We calculate the density of states near the Fermi level and change in volume per atom of 11 point defects in crystals that contain tantalum with PBEsol, using Quantum ESPRESSO, and collect the results in the table below.

```json
[
  {"crystal": "TaMoN2", "crystal structure": "P-3m1", "defect": "S-doped, cell of 36 atoms", "DOS within 0.4 eV of the Fermi level (states/eV per atom)": 0.395, "change in volume (%)": 2.43},
  {"crystal": "TaNi5", "crystal structure": "F-43m", "defect": "Cu-doped, cell of 24 atoms", "DOS within 0.4 eV of the Fermi level (states/eV per atom)": 0.796, "change in volume (%)": 0.38},
  {"crystal": "Ta2N", "crystal structure": "CdI2 type", "defect": "O-doped, cell of 27 atoms", "DOS within 0.4 eV of the Fermi level (states/eV per atom)": 0.419, "change in volume (%)": 0.17},
  {"crystal": "Hf3TaC4", "crystal structure": "P4/mmm", "defect": "Mo-doped, cell of 32 atoms", "DOS within 0.4 eV of the Fermi level (states/eV per atom)": 0.238, "change in volume (%)": -0.43},
  {"crystal": "TaWCN", "crystal structure": "Pmm2", "defect": "12.5% O, −2% biaxial strain in the (001) plane", "DOS within 0.4 eV of the Fermi level (states/eV per atom)": 0.087, "change in volume (%)": -0.01},
  {"crystal": "TaW2N3", "crystal structure": "P-6m2", "defect": "16.7% O", "DOS within 0.4 eV of the Fermi level (states/eV per atom)": 0.362, "change in volume (%)": 10.95},
  {"crystal": "TiTa2Nb2N5", "crystal structure": "C2/m", "defect": "20% O", "DOS within 0.4 eV of the Fermi level (states/eV per atom)": 0.353, "change in volume (%)": 0.89},
  {"crystal": "TaNbC", "crystal structure": "P3m1", "defect": "16.7% V", "DOS within 0.4 eV of the Fermi level (states/eV per atom)": 0.410, "change in volume (%)": -1.76},
  {"crystal": "TaNbCr4", "crystal structure": "F-43m", "defect": "Ti-doped, cell of 24 atoms", "DOS within 0.4 eV of the Fermi level (states/eV per atom)": 0.906, "change in volume (%)": -0.44},
  {"crystal": "Ta3Mo3N4", "crystal structure": "P4mm", "defect": "6.25% P", "DOS within 0.4 eV of the Fermi level (states/eV per atom)": 0.348, "change in volume (%)": 2.27},
  {"crystal": "TaNb2CN2", "crystal structure": "Imm2", "defect": "10% Hf, +1.5% biaxial strain in the (001) plane", "DOS within 0.4 eV of the Fermi level (states/eV per atom)": 0.369, "change in volume (%)": 0.19}
]
```

The change in volume per atom and the density of states near the Fermi level show no clear relation in this table. The mean density of states near the Fermi level is 0.333 states/eV per atom for the 7 crystals that contain nitrogen and 0.588 states/eV per atom for the rest. Of all entries, Ti-doped TaNbCr4 shows the highest density of states near the Fermi level (0.906 states/eV per atom) and TaWCN with 12.5% O the lowest (0.087 states/eV per atom).